This table contains calculated values of birefringence and electronic permittivity for 9 crystals of three elements. All calculations were done in the unnamed plane-wave code using PBEsol.

```
crystal,structure,"birefringence, extraordinary less ordinary index",electronic relative permittivity
Al2TeS2,I4_1md,-0.06,5.95
Zn4SeS3,P-43m,0.00,6.41
BaSr5O6,P-62m,0.05,4.13
Zn3BeS4,P-43m,0.00,5.91
NbBO4,I4_1/amd,-0.03,5.93
Zn3BeSe4,P-43m,0.00,7.02
LaNbO4,I4_1/a,-0.05,4.77
Mg3ZnSe4,P-43m,0.00,5.33
TaHO3,R-3c,-0.03,6.64
```

No clear relation between the birefringence and the electronic permittivity can be seen in this table. The electronic permittivity ranges from 4.13 for BaSr5O6 to 7.02 for Zn3BeSe4.